# Table of substitution energy, density of states near the Fermi level and distance to the site's neighbours: point defects in crystals that contain niobium

This table holds substitution energy, density of states near the Fermi level and distance to the site's neighbours of 8 point defects in crystals that contain niobium. Each value is an r2SCAN result from the unnamed code.

```
crystal	crystal structure	defect	substitution energy (eV)	DOS within 0.4 eV of the Fermi level (states/eV per atom)	mean distance to neighbours (Å)
NbSiC2	P3m1	Ta-doped, cell of 32 atoms	-0.2	0.24	2.059
TiTaNbC3	P3m1	Sn-doped, cell of 24 atoms	5.9	0.29	2.264
TaNbC2	Cm	Zr-doped, cell of 24 atoms	-0.8	0.32	2.291
TaNb3C3	R3m	W-doped, cell of 28 atoms	1.1	0.34	2.087
HfTaNb2S8	–	Te-doped, sheet, cell of 36 atoms	1.1	0.37	2.801
ZrNbN2	P-6m2	S-doped, cell of 36 atoms	2.7	0.38	2.399
Nb3Au2	I4/mmm	V-doped, cell of 25 atoms	0.3	0.64	3.001
Nb3W	Pmmm	Ta-doped, −0.8% biaxial strain in the (100) plane, cell of 32 atoms	0.0	0.97	2.824
```

Sn-doped TiTaNbC3 has the highest substitution energy in the table, 5.9 eV. Zr-doped TaNbC2 has the lowest, -0.8 eV. Here the substitution energy varies without a clear connection to the density of states near the Fermi level. The defects are neutral. Their energies refer to atoms exchanged with the pure elements.